Crystals that contain zirconium, calculated effective electron mass and band gap

Values of effective electron mass and band gap for 10 crystals that contain zirconium are given below. They were calculated with VASP 6.6.1 at the rev-vdW-DF2 level.

\begin{tabular}{lrrr}
\hline
crystal & structure & electron mass (mₑ) & band gap (eV) \\
\hline
ZrSnF6 & P2/c & 1.4 & 4.09 \\
ZrNCl & R-3m & 0.9 & 1.75 \\
ZrMo2O8 & C2/m & 1.0 & 2.92 \\
Zr2HfSe3S3 & P3m1 & 0.5 & 0.47 \\
ZrPtS4 & P-3m1 & 0.5 & 0.36 \\
ZrW2O8 & P-3m1 & 0.8 & 3.44 \\
ZrS2 & CdI2 type & 0.6 & 0.74 \\
ZrHfSn2S8 & Pm & 0.7 & 0.84 \\
ZrS2 & P6\_3mc & 0.7 & 0.88 \\
Zr3Hf2Se3S7 & P3m1 & 0.6 & 0.37 \\
\hline
\end{tabular}

The 6 crystals that contain sulfur have a mean effective electron mass of 0.6 mₑ. The others have a mean of 1.0 mₑ. In most cases, the crystal with the larger band gap also has the larger effective electron mass. An exception: Zr2HfSe3S3 has a larger band gap than Zr3Hf2Se3S7 (0.47 eV against 0.37 eV), yet its effective electron mass of 0.5 mₑ is smaller than the 0.6 mₑ of Zr3Hf2Se3S7.